Here we give the Fermi velocity and density of states near the Fermi level for 14 crystals of the Cu3Au type. These are calculated values, obtained with PBE in Quantum ESPRESSO. Before these calculations, each structure was relaxed with PBEsol. Do not count the mean atomic mass among the results. You can work it out from the formula.

| crystal | mean Fermi velocity (×10⁵ m/s) | DOS within 0.2 eV of the Fermi level (states/eV per atom) | mean atomic mass (u) |
|---|---|---|---|
| Mn3Pd | 3.166 | 1.246 | 67.81 |
| AuPd3 | 2.982 | 1.230 | 129.06 |
| PdRu3 | 5.164 | 1.168 | 102.41 |
| TaRu3 | 4.923 | 1.088 | 121.04 |
| Co3Au | 3.506 | 1.013 | 93.44 |
| TaCo3 | 2.752 | 0.868 | 89.44 |
| InPd3 | 3.583 | 0.783 | 108.52 |
| NiW3 | 5.424 | 0.767 | 152.55 |
| NiCu3 | 4.900 | 0.525 | 62.33 |
| LaTl3 | 6.084 | 0.485 | 188.01 |
| Al3Ag | 12.943 | 0.341 | 47.20 |
| Mg3Pd | 9.955 | 0.322 | 44.83 |
| Al3Ir | 9.304 | 0.267 | 68.29 |
| ZnAg3 | 12.400 | 0.267 | 97.25 |

The mean density of states near the Fermi level is 0.950 states/eV per atom for the 5 crystals that contain palladium. It is 0.625 states/eV per atom for the others in the table. A rough rule holds in this set. A higher density of states near the Fermi level tends to come with a lower Fermi velocity. Treat it as a tendency only. Here is a case that breaks the rule. PdRu3 has a density of states near the Fermi level of 1.168 states/eV per atom, TaCo3 one of 0.868 states/eV per atom. So the density of states near the Fermi level is higher for PdRu3. Its Fermi velocity is 5.164 ×10⁵ m/s, though, and that is higher than 2.752 ×10⁵ m/s for TaCo3. Another exception is Al3Ag compared with Al3Ir. The density of states near the Fermi level of Al3Ag is higher (0.341 states/eV per atom vs. 0.267 states/eV per atom). Its Fermi velocity, however, is higher (12.943 ×10⁵ m/s vs. 9.304 ×10⁵ m/s).